**Overview of the mean nearest-neighbour distance and maximum zone-centre phonon frequency without LO shift of crystals of space group R-3m**

This table gives the mean nearest-neighbour distance and maximum zone-centre phonon frequency without LO shift of 14 crystals of space group R-3m. All values were calculated with PBE+D3(BJ) using the unnamed plane-wave code.

```
crystal    mean nearest-neighbour distance (Å)  max. phonon at Γ, no LO shift (cm⁻¹)
Bi3SbSe6                                 2.867                                 186.7
ZnPbI4                                   3.049                                 153.0
Ta2Mo2O11                                1.812                                1026.9
CdPbI4                                   3.122                                 136.5
Bi3SbTe6                                 3.071                                 149.8
Sb2S3                                    2.706                                 286.2
AlCuO2                                   1.878                                 750.1
Al4Te3                                   2.846                                 289.3
MnPbI4                                   3.065                                 167.6
Bi4Te2Se                                 3.067                                 140.3
Mo4Te3                                   2.662                                 304.8
Nb2Mo2O11                                1.812                                1001.4
HgPbI4                                   3.138                                 128.2
AgBiO2                                   2.144                                 538.7
```

Looking at the mean nearest-neighbour distances and maximum zone-centre phonon frequencies without LO shift together, a larger mean nearest-neighbour distance is mostly accompanied by a lower maximum zone-centre phonon frequency without LO shift. This does not hold for Bi3SbTe6 and Bi4Te2Se. Although the mean nearest-neighbour distance of Bi3SbTe6 is larger (3.071 Å compared with 3.067 Å), its maximum zone-centre phonon frequency without LO shift of 149.8 cm⁻¹ is higher than the 140.3 cm⁻¹ of Bi4Te2Se. For the series ZnPbI4 3.049 Å, CdPbI4 3.122 Å, HgPbI4 3.138 Å, in which a single element moves down its group, I find a mean nearest-neighbour distance that increases at each step.